### Calculated minimum direct gap and formation energy of crystals of space group Pnma

The 12 crystals of space group Pnma below are listed with their minimum direct gap and formation energy, computed by PBEsol in VASP. The column of mean atomic mass is obtained directly from the composition.

| crystal | mean atomic mass (u) | minimum direct gap (eV) | formation energy (eV/atom) |
|---|---|---|---|
| Ba2SiO4 | 52.39 | 4.82 | −3.0652 |
| Li3NbO4 | 22.22 | 5.19 | −2.4852 |
| Li3VO4 | 16.97 | 3.90 | −2.4276 |
| In2SnO5 | 53.54 | 0.97 | −1.5346 |
| K2S3 | 34.88 | 1.20 | −0.8162 |
| TaCuS3 | 68.14 | 0.34 | −0.8109 |
| LiMgN | 15.08 | 2.29 | −0.7295 |
| K2Te3 | 92.20 | 0.75 | −0.6820 |
| BiSbS3 | 85.38 | 1.13 | −0.3462 |
| BiSbSe3 | 113.53 | 0.84 | −0.3090 |
| BiSbTe3 | 142.71 | 0.37 | −0.1244 |
| CuBiTe2 | 131.93 | 0.58 | −0.0938 |

Crystals with a higher mean atomic mass tend to have a higher formation energy. Counter to this, Ba2SiO4 combines a higher mean atomic mass than LiMgN (52.39 u against 15.08 u) with a lower formation energy (−3.0652 eV/atom against −0.7295 eV/atom). Within the table, the 4 crystals that contain oxygen show a mean formation energy of −2.3781 eV/atom, compared with −0.4890 eV/atom for those that do not. The formation energy is highest for CuBiTe2 and lowest for Ba2SiO4, at −0.0938 eV/atom and −3.0652 eV/atom respectively. Values of formation energy along a group: BiSbS3 −0.3462 eV/atom, BiSbSe3 −0.3090 eV/atom, BiSbTe3 −0.1244 eV/atom. Each step down the group increases the formation energy.